### Table of density, formation energy and volume per atom for crystals that contain molybdenum

The table below gives density, formation energy and volume per atom for 8 crystals that contain molybdenum, all calculated with r2SCAN using the unnamed code.

| crystal | structure | density (g/cm³) | formation energy (eV/atom) | volume per atom (Å³) |
|---|---|---|---|---|
| VAlMoGe3 | Cm | 7.3 | -0.125 | 14.756 |
| Ti2Mo2SiGe | P4mm | 6.8 | -0.483 | 15.693 |
| CrMoC2 | P4/mmm | 7.3 | 0.039 | 9.777 |
| CrMoP2 | P-3m1 | 6.5 | -0.520 | 13.339 |
| Zr2WMoO10 | Cm | 5.4 | -2.726 | 13.593 |
| IrMo3 | Pm-3n | 13.0 | -0.093 | 15.314 |
| TiAu2MoO6 | P4/mmm | 8.9 | -1.439 | 11.795 |
| ZrHfMo4N6 | P312 | 9.6 | -0.843 | 10.622 |

Volume per atom does not follow density in any obvious way in these data. To get the density, divide the mean atomic mass by the volume per atom. Taking u and Å³ as units, the conversion factor to g/cm³ is 1.6605. Volume per atom ranges from 9.777 Å³ for CrMoC2 up to 15.693 Å³ for Ti2Mo2SiGe.